MACE was used with MACE-MPA-0 for all entries. The table holds elastic constant C33 and density. It covers 10 crystals that contain cobalt.

| crystal | structure | C33 (GPa) | density (g/cm³) |
|---|---|---|---|
| ScVMnCo | P4mm | 177 | 6.421 |
| Co2Cu3AuSn6 | P312 | 148 | 8.763 |
| Al2CoNi2 | I4/mmm | 213 | 6.599 |
| FeCo2Pt | P4/mmm | 304 | 12.123 |
| CoRuMo2 | P4/mmm | 412 | 10.441 |
| TiCo3Ru3Mo | P4mm | 313 | 9.897 |
| ZrCo2Sn2 | I4/mmm | 152 | 8.130 |
| TiCo4Mo | R-3m | 278 | 8.487 |
| TaNb2AlCo8 | R3m | 316 | 9.576 |
| TiTaAl3Co3 | R-3m | 258 | 7.453 |

CoRuMo2 has the highest elastic constant C33 in the table, at 412 GPa. Co2Cu3AuSn6 has the lowest, at 148 GPa. A higher density mostly goes with a higher elastic constant C33. The link is not strict. An exception is Co2Cu3AuSn6 compared with Al2CoNi2. Its density is higher: 8.763 g/cm³ versus 6.599 g/cm³. Its elastic constant C33 is lower: 148 GPa versus 213 GPa. Group the crystals by whether they contain molybdenum. The 3 that do average 334 GPa in elastic constant C33. The others average 224 GPa.